## Films that contain carbon compared by work function, surface energy and mean nearest-neighbour distance

The following table gives calculated values of work function, surface energy and mean nearest-neighbour distance for 7 films that contain carbon. All values were obtained with PBE in SIESTA 5.4.2.

```
crystal,crystal structure,film,work function (eV),surface energy (J/m²),mean nearest-neighbour distance (Å)
CaSc2CO2(100),I4/mmm,5.9 Å,1.5,1.3,2.16
LaC2(110),I4/mmm,5.5 Å,2.1,0.6,1.77
Sr2AuC(001),Cmcm,7.5 Å,2.2,0.6,2.75
TiC(110),zinc blende,5.0 Å,3.3,2.0,1.99
NbC(001),rock salt,6.7 Å,3.3,1.5,2.17
Si2C(110),Imma,5.1 Å,4.1,1.1,1.84
SnGeSiC(11-20),P3m1,5.6 Å,4.8,1.0,2.08
```

Of the crystals listed, Sr2AuC(001) has the largest mean nearest-neighbour distance, at 2.75 Å, and LaC2(110) the smallest mean nearest-neighbour distance, at 1.77 Å. The table offers no clear connection between the work function of a crystal and its mean nearest-neighbour distance.